# Computed densities of states near the Fermi level for a set of crystals of space group P2_1/m

The following table contains calculated values of densities of states near the Fermi level for 7 crystals of space group P2_1/m. The calculations were carried out in FLEUR with WC. Before these calculations, the crystal structures had been relaxed with PBEsol. No calculation is needed for the mean atomic mass, since it follows from the formula of each crystal.

```
crystal  mean atomic mass (u)  DOS within 0.2 eV of the Fermi level (states/eV per atom)
Mo2SbS2                  75.6                                                       0.32
Ni3Te2                   86.3                                                       0.81
TiMoSi2                  50.0                                                       0.55
PtIrSi2                 110.9                                                       0.13
FeCo                     57.4                                                       0.90
Co2NiPd                  70.7                                                       1.10
PdPtSi2                  89.4                                                       0.24
```

The highest density of states near the Fermi level in the table is found for Co2NiPd (1.10 states/eV per atom), and the lowest density of states near the Fermi level for PtIrSi2 (0.13 states/eV per atom). As a rule, crystals with a higher mean atomic mass are seen to have a lower density of states near the Fermi level, although there are exceptions. An exception to this tendency is formed by Co2NiPd and TiMoSi2. The mean atomic mass of Co2NiPd is higher (70.7 u against 50.0 u), yet its density of states near the Fermi level (1.10 states/eV per atom) is higher than that of TiMoSi2 (0.55 states/eV per atom). For the 3 crystals that contain silicon, the density of states near the Fermi level averages 0.31 states/eV per atom. The remaining crystals average 0.78 states/eV per atom.